For 16 crystals of four elements, the band gaps were calculated with RPBE using PySCF, and the results are collected below. All calculations used structures relaxed beforehand with PBEsol. The listed mean atomic mass derives from composition alone, not from the calculations.

| crystal | mean atomic mass (u) | band gap (eV) |
|---|---|---|
| ZrHfPd2Sn2 (P-4m2) | 120 | 0.5 |
| TaNbAg2O6 (P4/m) | 59 | 1.2 |
| ZrTiPb2O6 (P4mm) | 65 | 2.5 |
| ZrHfSn2O6 (P4/mmm) | 60 | 1.8 |
| LaIr3SiGe (P-6m2) | 136 | 0.0 |
| In2WMoAs2 (C2/m) | 110 | 0.0 |
| Sr2ZrTiO6 (I4/m) | 41 | 2.7 |
| BaTi2PbO6 (P4/mmm) | 54 | 1.4 |
| LaIr3SiGe (P6/mmm) | 136 | 0.0 |
| LaIr3SiGe (P6_3/mmc) | 136 | 0.0 |
| HfNbSn2O6 (P4/mmm) | 60 | 0.0 |
| YGaIn4N6 (P-3m1) | 58 | 0.7 |
| AlGaIn2S6 (R3) | 52 | 1.0 |
| Ba2HfTiO6 (P4/mmm) | 60 | 2.3 |
| PdPtSiGe (P2_1/m) | 101 | 0.0 |
| Ag2SiPbS4 (Aem2) | 72 | 0.2 |

The mean band gap is 2.2 eV among the 4 crystals that contain titanium and 0.5 eV among the rest. In most cases, the larger the band gap, the lower the mean atomic mass. ZrTiPb2O6 runs against this trend: its band gap is larger than that of YGaIn4N6 (2.5 eV against 0.7 eV), yet its mean atomic mass is higher (65 u against 58 u).